### Computed formation energies, crystals of space group Pm

Given: the formation energies of 8 crystals of space group Pm, as calculated with LDA in Quantum ESPRESSO 7.5. The mean atomic mass is not a calculated result. It follows from the formula.

| crystal | formation energy (eV/atom) | mean atomic mass (u) |
|---|---|---|
| YSc6AlN8 | -2.1234 | 31.1 |
| Mg3Cu5O8 | -1.4570 | 32.4 |
| YSc6GaN8 | -1.9955 | 33.8 |
| YSc6InN8 | -1.9768 | 36.6 |
| Zr3HfSi4 | -0.9961 | 70.6 |
| GaIn5As3P3 | -0.2162 | 80.1 |
| NiPdPt2Si4 | -0.6616 | 83.5 |
| ZrHfTa2Si4 | -0.7149 | 93.0 |

- Where the formation energy is higher, the mean atomic mass tends to be higher as well.
- The tendency does not hold for GaIn5As3P3 against ZrHfTa2Si4. With a formation energy of -0.2162 eV/atom against -0.7149 eV/atom, GaIn5As3P3 still has a mean atomic mass of 80.1 u, which is lower than the 93.0 u of ZrHfTa2Si4.
- Split the table: 3 crystals contain yttrium, with a mean formation energy of -2.0319 eV/atom. The others average -0.8092 eV/atom.
- Of these, GaIn5As3P3 has the highest formation energy (-0.2162 eV/atom) and YSc6AlN8 the lowest formation energy (-2.1234 eV/atom).
- The formation energy grows at every step along YSc6AlN8 -2.1234 eV/atom, YSc6GaN8 -1.9955 eV/atom, YSc6InN8 -1.9768 eV/atom, where one element moves down its group.